Results for point defects in crystals that contain aluminium: maximum atomic spin moment, change in volume per atom and distance to the site's neighbours

We calculated the maximum atomic spin moment, change in volume per atom and distance to the site's neighbours of 12 point defects in crystals that contain aluminium with PBEsol in GPAW and give the results in the table.

| crystal | crystal structure | defect | max. spin moment of an atom (μB) | change in volume (%) | mean distance to neighbours (Å) |
|---|---|---|---|---|---|
| YAlO3 | R-3c | 25% Cd | 0.10 | 11.512 | 2.19 |
| AlBN2 | Pmc2_1 | Ge-doped, cell of 32 atoms | 0.11 | 4.293 | 1.95 |
| YScAl4N6 | Cm | Ge-doped, cell of 36 atoms | 0.14 | 4.044 | 2.39 |
| AlN | wurtzite | 6.25% C | 0.17 | 1.069 | 1.96 |
| V3Al3N8 | R3 | 12.5% C | 0.19 | 2.426 | 1.91 |
| YAl3O6 | R3 | 16.7% Ge | 0.23 | 5.278 | 2.12 |
| AlTlF4 | I4/mcm | O-doped, cell of 24 atoms | 0.28 | 0.296 | 1.86 |
| Al2Fe | I4/mmm | 20% Ag | 0.35 | 5.535 | 2.64 |
| Al3As2P | Imm2 | Ti-doped, cell of 30 atoms | 0.66 | 0.531 | 2.46 |
| NbAl3 | I4/mmm | 20% Mn | 2.05 | −1.848 | 2.76 |
| AlFe3H | Pm-3m | 25% Cd | 2.13 | 2.719 | 2.64 |
| Al5Cu | P-3m1 | Mn-doped, cell of 24 atoms | 2.23 | −0.443 | 2.69 |

The largest maximum atomic spin moment in the set belongs to Mn-doped Al5Cu at 2.23 μB, the smallest to YAlO3 with 25% Cd at 0.10 μB. On the whole, the distance to the site's neighbours rises with the maximum atomic spin moment: where the maximum atomic spin moment is larger, the distance to the site's neighbours tends to be larger too. One case against the tendency: O-doped AlTlF4 has a maximum atomic spin moment of 0.28 μB and YAlO3 with 25% Cd one of 0.10 μB, but the distance to the site's neighbours of O-doped AlTlF4 (1.86 Å) is smaller than that of YAlO3 with 25% Cd (2.19 Å). The mean maximum atomic spin moment is 0.15 μB for the 4 crystals that contain nitrogen and 1.00 μB for those that do not.